Results for crystals of space group Pm that contain tin, band gaps

Below are the band gaps for 7 crystals of space group Pm that contain tin, calculated with WC as implemented in Quantum ESPRESSO 7.5. The crystal structures were relaxed beforehand with r2SCAN. The mean atomic mass in the table is not a calculated result but follows directly from the formula.

| crystal | band gap (eV) | mean atomic mass (u) |
|---|---|---|
| Co3Mo3Si2GeSn | 0.00 | 71 |
| Ni4SiSn3 | 0.00 | 77 |
| Si3Sn3N8 | 1.45 | 39 |
| HfW2SnO10 | 1.77 | 59 |
| WSnO5 | 1.81 | 55 |
| Si3GeSn2N8 | 1.91 | 36 |
| Si3Ge2SnN8 | 2.53 | 33 |

The mean band gap is 1.96 eV over the 3 crystals that contain nitrogen and 0.90 eV over the others. On the whole, a higher mean atomic mass goes along with a smaller band gap in this set. This does not hold for HfW2SnO10 and Si3Sn3N8: the mean atomic mass of HfW2SnO10 is higher (59 u compared with 39 u), but its band gap is larger, 1.77 eV against 1.45 eV.